Minimum direct gaps computed for crystals of space group R3m

The table listed the minimum direct gaps of 9 crystals of space group R3m, calculated with WC in Elk. The geometries used here came from an earlier relaxation with r2SCAN. The mean atomic mass came from the formula alone and needed no calculation.

| crystal | mean atomic mass (u) | minimum direct gap (eV) |
|---|---|---|
| KNbSe3 | 73.8 | 0.64 |
| KNbO3 | 36.0 | 3.19 |
| AlInAsP | 61.9 | 1.08 |
| CuSiSbS | 61.4 | 0.86 |
| KNbS3 | 45.6 | 1.33 |
| GaAlAs2 | 61.6 | 0.77 |
| CuSiAsS | 49.7 | 0.25 |
| BaTiO3 | 46.6 | 2.84 |
| GaAlSb2 | 85.1 | 0.21 |

- Crystals with a higher mean atomic mass tended to have a smaller minimum direct gap.
- The tendency did not hold for AlInAsP and CuSiAsS. With a higher mean atomic mass (61.9 u against 49.7 u), AlInAsP nevertheless had the larger minimum direct gap of the two (1.08 eV against 0.25 eV).
- Of the crystals listed, KNbO3 had the largest minimum direct gap, 3.19 eV, and GaAlSb2 had the smallest minimum direct gap, 0.21 eV.
- The series KNbO3 3.19 eV, KNbS3 1.33 eV, KNbSe3 0.64 eV showed the minimum direct gap decreasing steadily as one element moved down its group.